### Volume per atom, lattice parameter c, band gap and minimum optical phonon frequency of crystals of space group Pmmm that contain oxygen

The table holds calculated volume per atom, lattice parameter c, band gap and minimum optical phonon frequency for 15 crystals of space group Pmmm that contain oxygen. The method was PBEsol, and the program was the unnamed code.

```
crystal	volume per atom (Å³)	c (Å)	band gap (eV)	min. optical phonon at Γ (cm⁻¹)
Sr2MnInO5F	12.760	7.99	0.00	-231.32
Zr3NbO8	10.643	7.13	0.00	-172.49
Hf3GeO8	11.805	6.76	1.58	55.12
GeSn3O8	11.519	6.67	0.75	84.54
Ti3GeO8	10.129	6.46	1.42	-79.39
Ge3SnO8	10.143	6.42	1.06	105.82
TiGe3O8	9.683	6.35	1.29	109.19
SiGe3O8	9.027	6.20	2.22	140.77
Si3GeO8	8.243	6.03	3.90	191.77
BaSrZrPbO6	14.795	5.94	1.72	-136.48
BaSrZrSnO6	14.001	5.82	3.57	-87.73
BaSrHfSnO6	13.881	5.81	3.52	-81.48
BaSrZrNbO6	13.787	5.80	0.00	-52.96
BaSrZrTiO6	13.233	5.71	2.31	-276.73
BaSrHfTiO6	13.117	5.69	2.40	-263.46
```

Si3GeO8 has the highest minimum optical phonon frequency in the table, 191.77 cm⁻¹. The lowest minimum optical phonon frequency belongs to BaSrZrTiO6, with -276.73 cm⁻¹. Crystals with a larger volume per atom mostly have a lower minimum optical phonon frequency. Compare BaSrZrNbO6 and Zr3NbO8. The volume per atom is larger for BaSrZrNbO6, 13.787 Å³ against 10.643 Å³. Still, the minimum optical phonon frequency of BaSrZrNbO6 is higher, -52.96 cm⁻¹ against -172.49 cm⁻¹. Split the table in two. The 7 crystals that contain germanium have a mean minimum optical phonon frequency of 86.83 cm⁻¹. The rest have -162.83 cm⁻¹.

Negative entries in the phonon table are not negative frequencies. They stand for imaginary frequencies. An imaginary frequency shows that the structure is not stable in this form.